# Minimum direct gap, ionisation energy and electron affinity of films with (001) faces

This table holds calculated minimum direct gap, ionisation energy and electron affinity for 6 films with (001) faces. The method is r2SCAN, the program GPAW 26.7.0. Relaxation of the structures was done separately, with PBEsol.

| crystal | crystal structure | film | minimum direct gap (eV) | ionisation energy (eV) | electron affinity (eV) |
|---|---|---|---|---|---|
| NaBH4(001) | P4_2/nmc | 14.5 Å | 6.588 | 7.12 | 0.5 |
| Rb2CaH4(001) | I4/mmm | 21.9 Å | 3.642 | 4.24 | 0.6 |
| CsI(001) | rock salt | 11.5 Å | 4.641 | 5.70 | 1.1 |
| Cu2S(001) | – | 8 Å, Cu at the surface | 1.592 | 4.66 | 3.5 |
| Ge(001) | P4_32_12 | 10.5 Å, H-capped | 1.641 | 5.26 | 3.8 |
| BiVO4(001) | I4_1/a | 11.6 Å | 2.349 | 7.46 | 5.1 |

Of all entries, NaBH4(001) has the largest minimum direct gap (6.588 eV) and Cu2S(001) the smallest (1.592 eV). As a rule, where the electron affinity is larger, the minimum direct gap is smaller. Exceptions exist. For BiVO4(001), the electron affinity is 5.1 eV and the minimum direct gap 2.349 eV, for Cu2S(001) they are 3.5 eV and 1.592 eV, so the electron affinity of BiVO4(001) is larger while its minimum direct gap is larger.